Crystals of space group P-6m2: density of states near the Fermi level and net spin moment per atom

We calculated the density of states near the Fermi level and net spin moment per atom of 6 crystals of space group P-6m2 with revPBE, using FLEUR. The results are shown in the table below. Before these calculations, the crystal structures had been relaxed with PBEsol.

| crystal | DOS within 0.2 eV of the Fermi level (states/eV per atom) | net moment per atom (μB) |
|---|---|---|
| Al2Co3Rh3 | 1.5 | 0.666 |
| Al2Co3Ni3 | 1.1 | 0.565 |
| Al2Co3Ru3 | 1.2 | 0.547 |
| Al2Co3Ir3 | 1.4 | 0.483 |
| V3Mn3Sn2 | 0.9 | 0.478 |
| In2CoCu | 0.7 | 0.213 |

Of all the crystals in the table, Al2Co3Rh3 has the largest net spin moment per atom, at 0.666 μB, and In2CoCu has the smallest net spin moment per atom, at 0.213 μB. In this table, a larger net spin moment per atom mostly comes with a higher density of states near the Fermi level. We should read this as a tendency, since not every pair of crystals follows it. One exception is given by Al2Co3Ni3 and Al2Co3Ir3, with values of net spin moment per atom of 0.565 μB and 0.483 μB and values of density of states near the Fermi level of 1.1 states/eV per atom and 1.4 states/eV per atom. Here the crystal with the larger net spin moment per atom, Al2Co3Ni3, has the lower density of states near the Fermi level. For Al2Co3Ir3 the net spin moment per atom is 0.483 μB, and for V3Mn3Sn2 it is 0.478 μB, which is very close. The density of states near the Fermi level of the two is not close at all: 1.4 states/eV per atom compared with 0.9 states/eV per atom.